### Crystals of space group R-3: lattice parameter a and degree of spin polarisation near the Fermi level

This section treats 6 crystals of space group R-3. The table gives their lattice parameter a and degree of spin polarisation near the Fermi level, each computed with PBE in VASP 6.6.1.

| crystal | a (Å) | degree of spin polarisation (%) |
|---|---|---|
| Na2NiO6 | 6.169 | 19.2 |
| Ba2LaIrO6 | 6.130 | 90.5 |
| Sr2LaIrO6 | 6.085 | 91.5 |
| Li2IrMoO6 | 5.149 | 65.7 |
| CrSnF6 | 5.587 | 6.6 |
| Ca2LaIrO6 | 5.968 | 91.4 |

In this table the degree of spin polarisation near the Fermi level and the lattice parameter a show no clear relation. In the series Ca2LaIrO6 91.4 %, Sr2LaIrO6 91.5 %, Ba2LaIrO6 90.5 %, one element descends its group, and the degree of spin polarisation near the Fermi level rises at some steps and falls at others.